Here are 7 crystals that contain aluminium. The columns show band gaps. These are calculated values. The method is r2SCAN, and the program is VASP. Before these calculations, the structures were relaxed. The method for that step was PBE. The atomic mass column needs no calculation. The formula fixes it.

```
crystal,structure,band gap (eV),mean atomic mass (u)
Al3GaO6,Cm,4.4,24.7
AlB5N6,P3m1,3.9,13.8
Al3As2P,Imm2,1.8,43.6
Sc3AlN4,R-3m,0.6,27.2
Ta3AlC2,P6_3/mmc,0.0,99.0
Al3Ga2As3N2,R3m,0.0,47.3
TiAlBi2O6,P4/mmm,0.0,58.9
```

Compare the band gap with the mean atomic mass. Crystals with a larger band gap mostly have a lower mean atomic mass. This is a tendency, not a rule. An exception is Al3GaO6 compared with AlB5N6. Its band gap is larger: 4.4 eV versus 3.9 eV. Its mean atomic mass is higher: 24.7 u versus 13.8 u.